Consider the following 9 crystals that contain sulfur. Their band gaps were calculated using Quantum ESPRESSO at the PBE+D3 level, and the results are given in the table. The crystal structures had been relaxed beforehand with PBEsol. We should add that the mean atomic mass comes from the formula of each crystal rather than from the calculations.

| crystal | structure | mean atomic mass (u) | band gap (eV) |
|---|---|---|---|
| NaLaS2 | R-3m | 56.5 | 2.6 |
| NaLaS2 | I4_1/amd | 56.5 | 2.4 |
| Zn3Be2Se2S3 | R3m | 46.8 | 2.1 |
| Mg2TeS | P3m1 | 52.1 | 1.5 |
| LaSF | P4/nmm | 63.3 | 1.4 |
| Cd6TeSe3S2 | P31m | 91.9 | 0.8 |
| ZnCd3Se3S | Cm | 83.9 | 0.7 |
| Hg5SeS4 | R3m | 121.0 | 0.0 |
| ZnCu2SnSe2S2 | P-4 | 66.7 | 0.0 |

- Crystals with a higher mean atomic mass tend, on the whole, to have a smaller band gap.
- Compare NaLaS2 (R-3m) with Zn3Be2Se2S3: NaLaS2 (R-3m) has the higher mean atomic mass, 56.5 u as against 46.8 u, and yet its band gap (2.6 eV) is larger than that of Zn3Be2Se2S3 (2.1 eV).
- Likewise, Cd6TeSe3S2 has a higher mean atomic mass than ZnCu2SnSe2S2 (91.9 u and 66.7 u respectively), while its band gap is larger (0.8 eV and 0.0 eV).
- Averaged over the 3 crystals that contain lanthanum, the band gap comes to 2.1 eV, compared with 0.8 eV for the rest.